Here you find 12 point defects in crystals that contain silicon with their distance to the site's neighbours and change in volume per atom, each calculated with MACE-MPA-0 in MACE 0.3.16.

| crystal | crystal structure | defect | mean distance to neighbours (Å) | change in volume (%) |
|---|---|---|---|---|
| BaPtSi | P2_13 | Fe-doped, cell of 24 atoms | 2.340 | -0.702 |
| Fe11Si5 | Pm-3m | Co-doped, cell of 32 atoms | 2.423 | -0.037 |
| MgSiO3 | R-3 | Li-doped, cell of 40 atoms | 2.181 | 0.154 |
| HfCo2Si2 | I4/mmm | 25% Fe | 2.232 | 0.338 |
| TaNbWSi6 | P2 | Ge-doped, cell of 36 atoms | 2.838 | 0.478 |
| SiC | P3m1 | B-doped, cell of 40 atoms | 1.921 | 0.848 |
| WSiGe | Cm | 6.67% Sb | 2.746 | 0.913 |
| SrSi6N8 | Imm2 | O-doped, cell of 30 atoms | 1.845 | 1.152 |
| NiPtSi2 | P4mm | 25% Au | 2.536 | 1.378 |
| MgSiN2 | I-42d | Sb-doped, cell of 40 atoms | 2.292 | 2.564 |
| Si2GeN4 | R3m | S-doped, cell of 28 atoms | 2.156 | 5.138 |
| CoSi | P2_13 | 25% Sb | 2.873 | 25.567 |

If you sort by change in volume per atom, the distances to the site's neighbours come out with no clear pattern. Of all entries, CoSi with 25% Sb shows the largest change in volume per atom (25.567 %) and Fe-doped BaPtSi the smallest (-0.702 %).